# Table of maximum shift of a host atom and outward shift of the neighbours for point defects in crystals that contain magnesium

Calculations with PET-OMat-S in UPET 0.3.1 supplied the maximum shift of a host atom and outward shift of the neighbours of the 10 point defects in crystals that contain magnesium shown in the table.

```
crystal,crystal structure,defect,max. shift of a host atom (Å),mean outward shift of neighbours (Å)
CaMg2As2,P-3m1,"Ca-on-Mg antisite, cell of 30 atoms",0.13,0.1
Mg4InSb,R-3m,"Sb-on-In antisite, cell of 24 atoms",0.13,0.1
YMg2,P6_3/mmc,"Y-on-Mg antisite (site 2 of 2), cell of 36 atoms",0.09,0.1
MgZnCd2S4,P3m1,"Mg vacancy, cell of 31 atoms",0.10,0.1
LaMgGa,P-62m,"Mg vacancy, cell of 26 atoms",0.18,0.0
MgGeN2,R3m,"N vacancy (next to 3 Ge and 1 Mg), cell of 27 atoms",0.05,0.0
MgGeCS,Pmm2,"S-on-Ge antisite, cell of 32 atoms",0.41,-0.2
Y2MgTe4,P-6m2,"Te vacancy (4-fold site), cell of 27 atoms",0.65,-0.3
MgTe,zinc blende,"Te vacancy, cell of 31 atoms",0.35,-0.3
MgCdPI,P3m1,"P-on-I antisite, −1% biaxial strain in the (0001) plane, cell of 36 atoms",1.12,-0.5
```

The maximum shift of a host atom ranges from 0.05 Å for the N vacancy in MgGeN2 to 1.12 Å for the P-on-I antisite in MgCdPI. In most pairs of crystals, the one whose outward shift of the neighbours is larger has the smaller maximum shift of a host atom. The Ca-on-Mg antisite in CaMg2As2 has a larger outward shift of the neighbours than the N vacancy in MgGeN2 (0.1 Å against 0.0 Å), yet its maximum shift of a host atom is larger, at 0.13 Å against 0.05 Å.